This table collects the band gap and ionisation energy of 15 films with (10-10) faces. Each value was calculated in VASP with PBEsol.

```
crystal	crystal structure	film	band gap (eV)	ionisation energy (eV)
Al5GaN6(10-10)	–	9 Å, Al at the surface	2.82	5.9
BP(10-10)	wurtzite	13.8 Å	0.39	4.9
MgO(10-10)	wurtzite	11.4 Å	2.86	5.5
CdS(10-10)	wurtzite	7.2 Å	1.60	5.9
Zn3SeS2(10-10)	–	10 Å, Se at the surface	1.81	5.5
AlInCu2O4(10-10)	P-3m1	8.0 Å	0.48	4.9
AlGaInAs3(10-10)	–	7 Å, As at the surface	0.88	4.9
CuH(10-10)	wurtzite	9.8 Å	0.48	4.4
CdTe(10-10)	P3_121	5.2 Å	1.21	5.4
CsCdBr3(10-10)	P6_3/mmc	19.8 Å	2.94	5.7
HgTe(10-10)	wurtzite	16.0 Å	0.18	4.8
Zn3Te2S(10-10)	–	11 Å, S at the surface	1.35	5.4
AgCl(10-10)	wurtzite	14.6 Å	1.42	6.4
SiGe(10-10)	wurtzite	10.1 Å, H-capped	0.73	4.4
InSb(10-10)	–	12 Å, Sb at the surface	0.57	4.6
```

Splitting the table by whether the crystals contain indium gives a mean ionisation energy of 4.8 eV for those 3 and 5.4 eV for the rest. In general, a larger band gap goes with a higher ionisation energy, although the trend is not strict. One counterexample is MgO(10-10), whose band gap of 2.86 eV is larger than that of AgCl(10-10) (1.42 eV). Its ionisation energy of 5.5 eV is nevertheless lower than the 6.4 eV found for AgCl(10-10).